### Crystals that contain tellurium: calculated volume per atom and density

Listed below are the calculated volume per atom and density of 13 crystals that contain tellurium. The calculations were done with PBE in VASP 6.6.1. Unlike the other columns, the mean atomic mass does not come from the calculations but simply from the formula.

```
crystal        structure  mean atomic mass (u)  volume per atom (Å³)  density (g/cm³)
MoTe3O12             R-3                    42                12.750             5.46
CaRuTeO2          P4/mmm                    60                18.153             5.50
Na2Li2TeSe3         P3m1                    53                24.446             3.60
Ge4TeSe3             R3m                    82                25.059             5.43
Zn4Cd4TeSe3S4         Pm                    75                25.442             4.91
Ge6TeSe3S2            Cm                    72                25.858             4.63
Na2Au2TeSe          Amm2                   108                26.200             6.83
Hg5TeS4            I-4m2                   126                28.850             7.25
CdSnTeSe            Ima2                   109                29.484             6.16
Ga2NiTe4           P-42m                   101                29.566             5.68
MgCdHg2Te3S         Pmm2                   119                32.981             6.00
MnHgTe2            P-4m2                   128                34.102             6.22
LiSbTe2              R3m                    96                36.907             4.32
```

Of all entries, LiSbTe2 shows the largest volume per atom, at 36.907 Å³, while MoTe3O12 shows the smallest volume per atom, at 12.750 Å³. In most cases, a larger volume per atom goes together with a higher mean atomic mass.

The trend does not hold for LiSbTe2 and Hg5TeS4. Although LiSbTe2 has the larger volume per atom of the two (36.907 Å³ against 28.850 Å³), its mean atomic mass is lower than that of Hg5TeS4 (96 u against 126 u). The mean volume per atom is 31.978 Å³ for the 3 crystals that contain mercury and 25.386 Å³ for all other entries.